Here are 10 crystals of space group Pnma that contain oxygen. Their band gaps were calculated with LDA in SIESTA 5.4.2. The structures were relaxed with PBEsol beforehand. Mean atomic masses are from the formulas, not from the runs.

```json
[
  {"crystal": "NbVO5", "band gap (eV)": 1.83, "mean atomic mass (u)": 31.98},
  {"crystal": "CaCO3", "band gap (eV)": 3.98, "mean atomic mass (u)": 20.02},
  {"crystal": "Ca2SiO4", "band gap (eV)": 4.12, "mean atomic mass (u)": 24.61},
  {"crystal": "NaSbO3", "band gap (eV)": 1.29, "mean atomic mass (u)": 38.55},
  {"crystal": "NaNbO3", "band gap (eV)": 1.90, "mean atomic mass (u)": 32.78},
  {"crystal": "LiFeAsO4", "band gap (eV)": 0.00, "mean atomic mass (u)": 28.81},
  {"crystal": "HfPbO3", "band gap (eV)": 2.62, "mean atomic mass (u)": 86.74},
  {"crystal": "CaMnO3", "band gap (eV)": 0.21, "mean atomic mass (u)": 28.60},
  {"crystal": "LiFeSbO4", "band gap (eV)": 0.00, "mean atomic mass (u)": 35.51},
  {"crystal": "Ba2SiO4", "band gap (eV)": 4.84, "mean atomic mass (u)": 52.39}
]
```

Sorting by the mean atomic mass does not sort the band gap in any clear way.